The following table contains the change in volume per atom, distance to the site's neighbours and maximum gap near the Fermi level of 7 point defects in crystals that contain silicon. All values are calculated, using r2SCAN+D3(BJ)-ATM in the unnamed plane-wave code.

```json
[
  {"crystal": "InSiTe3", "crystal structure": "P-31m", "defect": "P-doped, cell of 30 atoms", "change in volume (%)": -2.2, "mean distance to neighbours (Å)": 2.22, "max. gap near the Fermi level (eV)": 0.66},
  {"crystal": "SiN2", "crystal structure": "Pa-3", "defect": "W-doped, cell of 48 atoms", "change in volume (%)": 2.9, "mean distance to neighbours (Å)": 2.04, "max. gap near the Fermi level (eV)": 2.21},
  {"crystal": "Mg2SiO4", "crystal structure": "P-3m1", "defect": "25% In", "change in volume (%)": 4.0, "mean distance to neighbours (Å)": 2.02, "max. gap near the Fermi level (eV)": 4.28},
  {"crystal": "SiC", "crystal structure": "P6_3mc", "defect": "Ga-doped, cell of 32 atoms", "change in volume (%)": 1.2, "mean distance to neighbours (Å)": 1.99, "max. gap near the Fermi level (eV)": 2.31},
  {"crystal": "Ca3SiO", "crystal structure": "Imma", "defect": "Bi-doped, cell of 40 atoms", "change in volume (%)": 0.8, "mean distance to neighbours (Å)": 3.40, "max. gap near the Fermi level (eV)": 0.27},
  {"crystal": "ZnAg2SiO4", "crystal structure": "Pc", "defect": "Ga-doped, cell of 32 atoms", "change in volume (%)": 0.6, "mean distance to neighbours (Å)": 1.84, "max. gap near the Fermi level (eV)": 0.99},
  {"crystal": "SiO2", "crystal structure": "P4_2/mnm", "defect": "Se-doped, cell of 24 atoms", "change in volume (%)": 5.9, "mean distance to neighbours (Å)": 1.96, "max. gap near the Fermi level (eV)": 3.34}
]
```

Of the crystals in the table, Mg2SiO4 with 25% In has the largest maximum gap near the Fermi level (4.28 eV) and Bi-doped Ca3SiO the smallest (0.27 eV). There is a general tendency for the maximum gap near the Fermi level to be larger in crystals whose change in volume per atom is larger. W-doped SiN2 and Ga-doped SiC run against this tendency. W-doped SiN2 has the larger change in volume per atom of the two (2.9 % against 1.2 %), yet its maximum gap near the Fermi level is smaller (2.21 eV against 2.31 eV).